Minimum direct gap and electron affinity across films that contain selenium

Each of the 8 films that contain selenium below appears with its minimum direct gap and electron affinity. The values come from calculations with r2SCAN+D3(BJ) in VASP. Before these calculations, the crystal structures had been relaxed with PBE.

```
crystal            crystal structure                    film  minimum direct gap (eV)  electron affinity (eV)
In2SeS2(100)                      C2                   4.9 Å                     1.29                     5.2
CdHg4Se5(100)                  I-4m2                   8.9 Å                     0.89                     4.8
GeSe2(110)                     I-42d                  12.9 Å                     1.72                     4.7
BiSb3Te5Se(010)                   Cm                   6.4 Å                     0.32                     4.7
HgCdSe2(11-20)                     –  9 Å, Se at the surface                     1.35                     4.6
MgCd4Se5(11-20)                  R3m                   8.7 Å                     1.95                     4.2
Bi2Sb2Te3Se3(010)                 Cm                   8.4 Å                     1.43                     4.1
Mg2SeS(11-20)                   P3m1                   8.3 Å                     3.71                     3.0
```

Of all entries, In2SeS2(100) shows the largest electron affinity (5.2 eV), while Mg2SeS(11-20) shows the smallest (3.0 eV). The table shows a tendency for the electron affinity to decrease as the minimum direct gap increases. Compare In2SeS2(100) with BiSb3Te5Se(010): the minimum direct gap of In2SeS2(100), 1.29 eV, exceeds that of BiSb3Te5Se(010), 0.32 eV, yet the electron affinity of In2SeS2(100), 5.2 eV, is larger than the 4.7 eV of BiSb3Te5Se(010).